**Calculated net spin moment per atom and degree of spin polarisation near the Fermi level for crystals that contain iron**

The following table gives calculated values of net spin moment per atom and degree of spin polarisation near the Fermi level for 14 crystals that contain iron. All calculations used PBE and were run in CP2K. The geometries used here come from an earlier relaxation with PBEsol.

```
crystal             net moment per atom (μB)  degree of spin polarisation (%)
FeCoPt (P3m1)                           1.58                               68
FeNi3 (Cmmm)                            1.18                               69
KHf2FeO6 (Pmmm)                         0.37                               54
Nb2CrFe (P4/mmm)                        0.11                               18
Fe4CoNi3 (I4/mmm)                       1.73                               47
FeCoB2 (Pmn2_1)                         0.28                               67
Sc2FeRuO6 (R3)                          0.40                               66
Mn2FeNi (P4/mmm)                        1.91                               32
Sr2TaFeO6 (P4/mmm)                      0.39                               45
Fe5Ni (Cmmm)                            2.01                               11
FeNi3B4 (Cm)                            0.08                               14
Ba2FeMoO6 (Fm-3m)                       0.40                              100
Fe5Co3Pt2 (P4/mmm)                      2.02                               53
Fe3Ni5 (Pm)                             1.37                               62
```

Of all entries, Ba2FeMoO6 has the highest degree of spin polarisation near the Fermi level (100 %) and Fe5Ni the lowest (11 %). Plotting the net spin moment per atom against the degree of spin polarisation near the Fermi level for these entries gives no recognizable trend. The degree of spin polarisation near the Fermi level hardly separates KHf2FeO6 (54 %) from Fe5Co3Pt2 (53 %). The net spin moment per atom does: 0.37 μB against 2.02 μB.